The table below lists the band gap, ionisation energy and electron affinity of 11 films that contain gallium, as calculated with LDA in GPAW 26.7.0. All calculations start from geometries that had been relaxed with r2SCAN.

\begin{tabular}{lrrrrr}
\hline
crystal & crystal structure & film & band gap (eV) & ionisation energy (eV) & electron affinity (eV) \\
\hline
AlGaInP3(010) & Cm & 5.9 Å & 0.590 & 5.68 & 5.09 \\
AlGa2As3(100) & Imm2 & 6.0 Å & 0.296 & 5.37 & 5.08 \\
Ga3AlAs4(11-20) & P3m1 & 6.0 Å & 0.894 & 5.49 & 4.60 \\
Al2GaAsP2(010) & Imm2 & 7.8 Å & 1.154 & 5.62 & 4.47 \\
Ga2BSbAs2(11-20) & P3m1 & 9.7 Å & 0.584 & 5.04 & 4.45 \\
GaIn2SbAs2(010) & Imm2 & 19.3 Å & 0.252 & 4.67 & 4.42 \\
GaInP2(11-20) & R3m & 8.0 Å & 1.276 & 5.51 & 4.23 \\
Ga2O3(0001) & R-3c & 11.2 Å & 2.779 & 7.01 & 4.23 \\
AlGa2Sb3(11-20) & P3m1 & 8.8 Å & 0.721 & 4.72 & 4.00 \\
ScAl2GaO6(10-10) & P-3m1 & 10.9 Å & 2.406 & 6.35 & 3.94 \\
Al5GaN6(10-10) & P31m & 14.1 Å & 3.007 & 6.10 & 3.09 \\
\hline
\end{tabular}

A larger band gap is usually accompanied by a higher ionisation energy in this table. Not every crystal fits. Ga3AlAs4(11-20) has a larger band gap than AlGaInP3(010) (0.894 eV against 0.590 eV), but a lower ionisation energy (5.49 eV against 5.68 eV). A further counterexample is provided by AlGa2Sb3(11-20) and AlGa2As3(100). Although the band gap of AlGa2Sb3(11-20) is larger (0.721 eV against 0.296 eV), its ionisation energy is lower, at 4.72 eV as opposed to 5.37 eV for AlGa2As3(100).